For 10 crystals that contain bromine, the band gaps listed here come from calculations with PBEsol, carried out in SIESTA. The structures themselves were not optimized in this step but had already been relaxed with r2SCAN. One column stands apart: the mean atomic mass is read off the formula, not obtained from the calculations. With PBEsol, calculated band gaps tend to come out smaller than those found in measurements.

| crystal | band gap (eV) | mean atomic mass (u) |
|---|---|---|
| Cs4CdPb3Br12 (Im-3m) | 1.50 | 111.2 |
| CsRbPb2Br6 (Pmn2_1) | 2.78 | 111.2 |
| Cs2AgBiBr6 (Fm-3m) | 1.24 | 106.2 |
| Cs3LuBr6 (Fm-3m) | 4.09 | 105.3 |
| CdBiS2Br (C2/m) | 1.70 | 93.1 |
| K2SnBr6 (Fm-3m) | 1.08 | 75.1 |
| K3SiBr7 (P4/mbm) | 1.82 | 64.1 |
| La2C2BrN4Cl (P-1) | 3.20 | 47.3 |
| La2C2BrN4Cl (Pm) | 3.19 | 47.3 |
| Ca2Fe2BrClO4 (Cm) | 0.00 | 37.1 |

Of all the crystals listed, Cs3LuBr6 has the largest band gap, namely 4.09 eV, and Ca2Fe2BrClO4 the smallest, namely 0.00 eV. No consistent relation between the mean atomic mass and the band gap emerges from these values. Although Cs2AgBiBr6 and Cs3LuBr6 share almost the same mean atomic mass, namely 106.2 u and 105.3 u, they differ markedly in band gap, with 1.24 eV and 4.09 eV.